Calculated values of the longitudinal speed of sound, volume per atom, transverse speed of sound and Poisson's ratio are reported here for 11 crystals that contain tungsten. All calculations used GFN1-xTB as implemented in tblite 0.8.0.

```json
[
  {"crystal": "NbW6 (Fmmm)", "longitudinal speed of sound (km/s)": 5.24, "volume per atom (Å³)": 16.9, "transverse speed of sound (km/s)": 2.830, "Poisson's ratio": 0.294},
  {"crystal": "NbW6 (C2/m)", "longitudinal speed of sound (km/s)": 5.36, "volume per atom (Å³)": 16.8, "transverse speed of sound (km/s)": 2.902, "Poisson's ratio": 0.292},
  {"crystal": "WSe2 (Pa-3)", "longitudinal speed of sound (km/s)": 6.20, "volume per atom (Å³)": 19.3, "transverse speed of sound (km/s)": 2.420, "Poisson's ratio": 0.410},
  {"crystal": "TaW7 (P2/m)", "longitudinal speed of sound (km/s)": 5.33, "volume per atom (Å³)": 16.7, "transverse speed of sound (km/s)": 2.905, "Poisson's ratio": 0.289},
  {"crystal": "TaNbW12 (Cmmm)", "longitudinal speed of sound (km/s)": 5.19, "volume per atom (Å³)": 16.7, "transverse speed of sound (km/s)": 2.801, "Poisson's ratio": 0.294},
  {"crystal": "CrW7 (C2/m)", "longitudinal speed of sound (km/s)": 5.21, "volume per atom (Å³)": 16.5, "transverse speed of sound (km/s)": 2.807, "Poisson's ratio": 0.295},
  {"crystal": "Rh7W (Fm-3m)", "longitudinal speed of sound (km/s)": 5.18, "volume per atom (Å³)": 14.4, "transverse speed of sound (km/s)": 2.802, "Poisson's ratio": 0.294},
  {"crystal": "AgW3S3 (P6_3/m)", "longitudinal speed of sound (km/s)": 3.66, "volume per atom (Å³)": 16.9, "transverse speed of sound (km/s)": 1.632, "Poisson's ratio": 0.376},
  {"crystal": "TaW12Mo (P-1)", "longitudinal speed of sound (km/s)": 5.26, "volume per atom (Å³)": 16.8, "transverse speed of sound (km/s)": 2.876, "Poisson's ratio": 0.287},
  {"crystal": "TaW7 (Cmmm)", "longitudinal speed of sound (km/s)": 5.11, "volume per atom (Å³)": 17.0, "transverse speed of sound (km/s)": 2.787, "Poisson's ratio": 0.288},
  {"crystal": "TaW6 (C2/m)", "longitudinal speed of sound (km/s)": 5.31, "volume per atom (Å³)": 16.6, "transverse speed of sound (km/s)": 2.903, "Poisson's ratio": 0.287}
]
```

In general, the transverse speed of sound is lower where the Poisson's ratio is higher, although the trend is not strict. NbW6 (Fmmm) and TaW7 (Cmmm) run against this tendency. The Poisson's ratio of NbW6 (Fmmm) is higher (0.294 against 0.288), yet its transverse speed of sound is higher (2.830 km/s against 2.787 km/s). A mean Poisson's ratio of 0.289 is found for the 5 entries that contain tantalum, as against 0.327 for the others.